For 8 crystals that contain gallium, we calculated the effective electron mass and band gap with MS2, using GPAW, and gathered the results in the table. Before these calculations, the structures had been relaxed with HSE06. The average atomic mass comes from the chemical formula rather than from the calculations.

\begin{tabular}{lrrr}
\hline
crystal & electron mass (mₑ) & band gap (eV) & mean atomic mass (u) \\
\hline
GaBiSeO6 (P312) & 0.70 & 2.052 & 50 \\
GaBiSO6 (P312) & 0.67 & 2.782 & 45 \\
Mg2GaAgSe4 (I-42m) & 0.17 & 1.886 & 68 \\
GaAs (wurtzite) & 0.05 & 0.884 & 72 \\
Ca2GaAgSe4 (I-42m) & 0.22 & 1.591 & 72 \\
CaMgGaAgSe4 (I-4) & 0.19 & 1.712 & 70 \\
GaWBiO6 (P312) & 0.68 & 1.688 & 62 \\
GaBiTeO6 (P312) & 0.44 & 2.565 & 56 \\
\hline
\end{tabular}

Here effective electron mass and mean atomic mass pull in opposite directions. Where the effective electron mass is larger, the mean atomic mass is usually lower. Compare Ca2GaAgSe4 with Mg2GaAgSe4. Ca2GaAgSe4 has a larger effective electron mass, 0.22 mₑ against 0.17 mₑ, and still its mean atomic mass, at 72 u, is higher than that of Mg2GaAgSe4, at 68 u. Although the effective electron mass of GaBiSO6 (0.67 mₑ) is close to that of GaWBiO6 (0.68 mₑ), the two differ clearly in mean atomic mass: 45 u for GaBiSO6, 62 u for GaWBiO6. On average, the effective electron mass is 0.62 mₑ for the 4 crystals that contain oxygen and 0.16 mₑ for the others.